Computed density and c-axis phonon-limited electron mobility at 300 K of selected crystals that contain nitrogen

This table collects calculated density and c-axis phonon-limited electron mobility at 300 K for 12 crystals that contain nitrogen, obtained with r2SCAN in VASP 6.6.1. For the mobility, the bands were fitted to HSE06 in VASP, and the electron–phonon couplings come from a GGA in Quantum ESPRESSO.

<table>
<tr><th>crystal</th><th>density (g/cm³)</th><th>c-axis phonon-limited electron mobility at 300 K (cm²/(V s))</th></tr>
<tr><td>InSiCN (P3m1)</td><td>5.559</td><td>1142.6</td></tr>
<tr><td>GaSiCN (P3m1)</td><td>4.768</td><td>1047.9</td></tr>
<tr><td>BeGeN2 (I-42d)</td><td>4.934</td><td>712.5</td></tr>
<tr><td>MoN2 (P-6m2)</td><td>7.235</td><td>566.8</td></tr>
<tr><td>AlSiCN (P3m1)</td><td>3.245</td><td>475.2</td></tr>
<tr><td>Al3InN4 (P3m1)</td><td>4.497</td><td>464.1</td></tr>
<tr><td>BaMg2N2 (P-3m1)</td><td>4.538</td><td>27.8</td></tr>
<tr><td>HfZnN2 (P3m1)</td><td>9.411</td><td>14.5</td></tr>
<tr><td>CaMoN2 (P6_3/mmc)</td><td>6.028</td><td>1.6</td></tr>
<tr><td>HfTiN2O (I4mm)</td><td>5.737</td><td>1.2</td></tr>
<tr><td>ScAl3N4 (P3m1)</td><td>3.322</td><td>0.2</td></tr>
<tr><td>MgMoN2 (P6_3/mmc)</td><td>6.379</td><td>0.0</td></tr>
</table>

The density does not follow the c-axis phonon-limited electron mobility at 300 K in any clear way for these crystals. The c-axis phonon-limited electron mobility at 300 K increases at every step in the series AlSiCN 475.2 cm²/(V s), GaSiCN 1047.9 cm²/(V s), InSiCN 1142.6 cm²/(V s), where one element is replaced by the next one down its group. Taking the 3 crystals that contain carbon separately, their mean c-axis phonon-limited electron mobility at 300 K is 888.6 cm²/(V s), compared with 198.7 cm²/(V s) for the remaining crystals. The c-axis phonon-limited electron mobility at 300 K ranges from 0.0 cm²/(V s) for MgMoN2 to 1142.6 cm²/(V s) for InSiCN.